The net spin moments per atom of crystals that contain lanthanum

The values in the table come from LDA calculations in Quantum ESPRESSO and give the net spin moments per atom of 7 crystals that contain lanthanum. A relaxation with PBE provides the crystal structures used here. We take the mean atomic mass directly from the formula rather than from the calculations.

```
crystal           structure  net moment per atom (μB)  mean atomic mass (u)
LaCrSb3                Pbcm                     0.431                111.24
LaFeS3                  R3m                     0.000                 58.19
Sr2LaRuO6               R-3                     0.300                 51.12
LaFeO3     cubic perovskite                     0.590                 48.55
LaMnO3     cubic perovskite                     0.706                 48.37
LaVO3                  Pnma                     0.394                 47.57
La2AlFeO6            P4/mmm                     0.367                 45.66
```

The net spin moment per atom ranges from 0.000 μB for LaFeS3 to 0.706 μB for LaMnO3. The table shows no clear relation between the mean atomic mass and the net spin moment per atom. With 48.37 u and 47.57 u, the mean atomic mass of LaMnO3 and LaVO3 is almost equal, while the net spin moment per atom is 0.706 μB for LaMnO3 and 0.394 μB for LaVO3.